# Crystals that contain lutetium compared by maximum zone-centre phonon frequency without LO shift and volume per atom

Below are SevenNet-0 values of maximum zone-centre phonon frequency without LO shift and volume per atom for 12 crystals that contain lutetium, obtained with SevenNet 0.13.0. Mean atomic masses are taken from the formulas rather than computed.

```
crystal	max. phonon at Γ, no LO shift (cm⁻¹)	mean atomic mass (u)	volume per atom (Å³)
LuS (rock salt)	228.8	103.52	19.472
LaLu3S4 (Pm-3m)	295.1	99.01	20.983
LaLuPCl (R3m)	301.9	95.08	24.277
BaNa3LuSe4 (P-43m)	204.0	77.46	34.641
LuGaAg2O4 (C2/m)	614.5	65.55	14.228
LuF3 (P-3m1)	446.3	57.99	13.762
Lu2YAlO6 (I4/m)	826.3	56.18	12.134
LuYO2F2 (R3m)	472.6	55.65	12.955
Ca2LuTaO6 (P4/mmm)	827.6	53.21	13.985
LuAlO3 (I4/mcm)	796.0	49.99	9.985
LuAl2GaO6 (R3)	677.1	39.47	10.188
KCaLuH6 (P-6m2)	1608.4	28.91	12.012
```

A higher maximum zone-centre phonon frequency without LO shift tends to go with a lower mean atomic mass. One departure: LaLu3S4 exceeds BaNa3LuSe4 in maximum zone-centre phonon frequency without LO shift (295.1 cm⁻¹ against 204.0 cm⁻¹), while its mean atomic mass of 99.01 u is higher than the 77.46 u of BaNa3LuSe4. Lu2YAlO6 and LuAl2GaO6 also deviate, since Lu2YAlO6 has the higher maximum zone-centre phonon frequency without LO shift (826.3 cm⁻¹ vs. 677.1 cm⁻¹) but the higher mean atomic mass (56.18 u vs. 39.47 u). KCaLuH6 has the highest maximum zone-centre phonon frequency without LO shift (1608.4 cm⁻¹), BaNa3LuSe4 the lowest (204.0 cm⁻¹).